Table of density and volume per atom for crystals that contain aluminium

We consider 14 crystals that contain aluminium. Their density and volume per atom were computed in LAMMPS 22 Jul 2025 at the EAM level and are listed below. One column differs in kind. The mean atomic mass follows from the formula and is not a calculated result.

```
crystal    structure  density (g/cm³)  volume per atom (Å³)  mean atomic mass (u)
MgAl           Fd-3m            2.211                 19.26                  25.6
TiAl2          P-3m1            3.261                 17.28                  33.9
Al5Ni2        I4/mmm            4.450                 13.45                  36.0
Al3Ag           P2/c            4.702                 16.67                  47.2
Al3Cu2          Immm            5.207                 13.27                  41.6
AlCu             P-1            5.592                 13.44                  45.3
AlCu         WC type            5.850                 12.85                  45.3
AlNi          P4/mmm            6.264                 11.36                  42.8
AlFeNi6       P4/mmm            7.863                 11.48                  54.4
Al2Ni5Pt      I4/mmm            9.064                 12.42                  67.8
AlCuWMo        F-43m            9.776                 15.73                  92.6
AlPb3     Cu3Au type            9.838                 27.37                 162.1
AlCuAgPt       F-43m           11.067                 14.76                  98.4
AlW3Mo4           P2           12.464                 16.03                 120.3
```

At the top of the range lies AlPb3, with a volume per atom of 27.37 Å³. At the bottom lies AlNi, with 11.36 Å³. In this table, the density and the volume per atom show no clear relation. Density can be computed directly. Divide the mean atomic mass in u by the volume per atom in Å³. Then multiply by 1.6605 to obtain g/cm³. A similar density does not imply a similar volume per atom. For AlCuWMo the values are 9.776 g/cm³ and 15.73 Å³. For AlPb3 they are 9.838 g/cm³ and 27.37 Å³.